**Calculated minimum direct gaps for crystals that contain oxygen**

This table holds calculated minimum direct gaps for 7 crystals that contain oxygen. The method is TPSS, and the program is VASP 6.6.1. The crystal structures were relaxed beforehand with PBE, a different method from the one used here. Unlike the other columns, the mean atomic mass is taken from the formula alone.

```
crystal          minimum direct gap (eV)  mean atomic mass (u)
CaPt3PbO8 (R3m)                    0.794                 73.89
LaNbO4 (I4_1/a)                    4.311                 49.30
TiSiO4 (Pmma)                      3.461                 23.32
ScAlGa2O6 (Cm)                     3.391                 30.74
CdSnO3 (R-3)                       1.185                 55.82
ScBi3O6 (R3)                       2.449                 76.79
TiSiO4 (F-43m)                     4.282                 23.32
```

The minimum direct gap ranges from 0.794 eV for CaPt3PbO8 up to 4.311 eV for LaNbO4. Crystals with a higher mean atomic mass mostly have a smaller minimum direct gap. Compare LaNbO4 and TiSiO4 (Pmma). The mean atomic mass of LaNbO4 is higher, 49.30 u against 23.32 u, but its minimum direct gap is larger: 4.311 eV against 3.461 eV.